**Table of maximum atomic spin moment and gap between filled and empty levels for point defects in crystals that contain oxygen**

Below are 14 point defects in crystals that contain oxygen. For each, the maximum atomic spin moment and gap between filled and empty levels are given. The values come from r2SCAN+rVV10 calculations in VASP.

```
crystal	crystal structure	defect	max. spin moment of an atom (μB)	gap between filled and empty levels (eV)
ZrO2	P4_2/nmc	Y-doped, cell of 24 atoms	0.07	0.00
MgH2O2	P-3m1	Mg vacancy, cell of 44 atoms	0.22	0.00
MgO	rock salt	Mg vacancy, cell of 31 atoms	0.18	0.00
Ba2H3NO6	P-62m	Y-doped, cell of 24 atoms	0.32	0.04
Sc2Ti2O7	C2/m	25% Pb	0.23	0.11
LiAlO2	R-3m	Cd-doped, cell of 64 atoms	0.29	0.30
PdN2O6	P2_1/c	Ge-doped, cell of 36 atoms	0.51	0.47
Mg3Sn5O8	P4mm	Ga-doped, cell of 32 atoms	0.29	0.59
HgO	P3_221	Ni-doped, cell of 24 atoms	1.64	0.73
BaO2	I4/mmm	10% Cl	0.63	0.83
CrClO	Pmmn	O vacancy, cell of 23 atoms	2.95	0.92
La2SiO5	P2_1/c	Sb-doped, cell of 32 atoms	0.24	1.06
Bi2SeO5	Aem2	Ge-doped, cell of 32 atoms	0.36	1.20
CaSb2O6	P-31m	16.7% N	0.62	1.82
```

There is a positive tendency. Where the gap between filled and empty levels is larger, the maximum atomic spin moment is mostly larger too. An exception: Sb-doped La2SiO5 has a larger gap between filled and empty levels than Ge-doped PdN2O6 (1.06 eV against 0.47 eV). Its maximum atomic spin moment is smaller all the same (0.24 μB against 0.51 μB). Of the crystals listed, 3 contain magnesium. Mean gap between filled and empty levels: 0.20 eV. Mean for the remainder: 0.68 eV.